The lattice parameter c, basal-plane Drude plasma energy, product of resistivity and mean free path and Fermi velocity of crystals of the CdI2 type, calculated

For 8 crystals of the CdI2 type, the table shows lattice parameter c, basal-plane Drude plasma energy, product of resistivity and mean free path and Fermi velocity. These are results of PBEsol calculations run in Quantum ESPRESSO.

```
crystal  c (Å)  basal-plane Drude plasma energy (eV)  resistivity × mean free path (×10⁻¹⁶ Ω m²)  mean Fermi velocity (×10⁵ m/s)
Ti2O      4.73                                  2.95                                      16.292                            3.69
TaW2      2.76                                  7.38                                       8.602                            7.71
CuSn2     5.82                                  9.79                                       7.778                           10.92
Ti2N      4.75                                  3.80                                       7.736                            2.08
W2Mo      2.72                                  7.90                                       7.392                            7.95
TiNb2     2.82                                  4.73                                       7.103                            2.79
TaRe2     2.75                                  8.39                                       5.806                            6.25
CuPt2     6.56                                  8.05                                       5.484                            4.60
```

Of the crystals listed, CuSn2 has the highest Fermi velocity (10.92 ×10⁵ m/s). The lowest belongs to Ti2N (2.08 ×10⁵ m/s). On the whole, the Fermi velocity is higher where the basal-plane Drude plasma energy is higher. TaRe2 and W2Mo are an exception. The basal-plane Drude plasma energy of TaRe2, 8.39 eV, exceeds that of W2Mo, 7.90 eV, yet the Fermi velocity of TaRe2 is lower: 6.25 ×10⁵ m/s against 7.95 ×10⁵ m/s. The 3 crystals that contain titanium have a mean Fermi velocity of 2.85 ×10⁵ m/s. The others average 7.49 ×10⁵ m/s.